**Table of maximum zone-centre phonon frequency without LO shift, volume per atom and minimum optical phonon frequency for crystals that contain zinc**

Here I collect 6 crystals that contain zinc and give their maximum zone-centre phonon frequency without LO shift, volume per atom and minimum optical phonon frequency, each calculated with r2SCAN+rVV10 using the unnamed plane-wave code.

```
crystal,structure,"max. phonon at Γ, no LO shift (cm⁻¹)",volume per atom (Å³),min. optical phonon at Γ (cm⁻¹)
ZnCoSe2,P-4m2,249.92,21.9,75
CaZnO2,P3m1,533.43,14.4,106
HfZnGe2O5,P3m1,603.29,14.8,13
ZnGe2SnO5,P3m1,620.31,14.6,16
MgZnGe2O6,R3,715.68,9.7,143
ZnMoO4,I4_1/a,867.93,10.9,-45
```

The volume per atom ranges from 9.7 Å³ for MgZnGe2O6 to 21.9 Å³ for ZnCoSe2. A higher maximum zone-centre phonon frequency without LO shift usually goes with a smaller volume per atom here. The tendency does not hold for HfZnGe2O5 and CaZnO2. The maximum zone-centre phonon frequency without LO shift of HfZnGe2O5 is 603.29 cm⁻¹ and that of CaZnO2 is 533.43 cm⁻¹, but the volume per atom of HfZnGe2O5, 14.8 Å³, is larger than the 14.4 Å³ of CaZnO2. Before reading the table, keep in mind that a negative frequency is my way of recording an imaginary one. If a structure shows an imaginary frequency, it is not stable in this form.